Computed formation energy, volume per atom and density for crystals of space group P-4m2

For 8 crystals of space group P-4m2, we calculated the formation energy, volume per atom and density with PBEsol, using VASP. The results are collected in the table below. The mean atomic mass needs no calculation, since it follows from the chemical formula alone.

| crystal | formation energy (eV/atom) | volume per atom (Å³) | mean atomic mass (u) | density (g/cm³) |
|---|---|---|---|---|
| MgNiTe2 | -0.2836 | 27.428 | 85 | 5.119 |
| MgMn3Te4 | -0.1759 | 30.044 | 87 | 4.833 |
| Zr2HfWO8 | -3.0352 | 10.598 | 56 | 8.784 |
| Mn3Pt | -0.1497 | 12.597 | 90 | 11.860 |
| BaNaInP2 | -0.1736 | 33.307 | 67 | 3.361 |
| MnAl2FeSn2 | -0.1143 | 16.572 | 67 | 6.716 |
| ZrTiSe4 | -0.9280 | 21.982 | 76 | 5.728 |
| Li4Ag2BiSb | -0.4233 | 18.246 | 72 | 6.532 |

A higher density is mostly accompanied by a smaller volume per atom in this set, though not in every case. Compared with Zr2HfWO8, Mn3Pt has a higher density (11.860 g/cm³ versus 8.784 g/cm³) but a volume per atom that is larger (12.597 Å³ versus 10.598 Å³), contrary to the general tendency.

That Mn3Pt is denser than Zr2HfWO8 with a larger volume per atom is a consequence of its heavier atoms. With mean atomic masses of 90 u and 56 u, respectively, the ratio of mass to volume per atom, which is the density, comes out higher for Mn3Pt. The values of the density span a range between BaNaInP2, at 3.361 g/cm³, and Mn3Pt, at 11.860 g/cm³.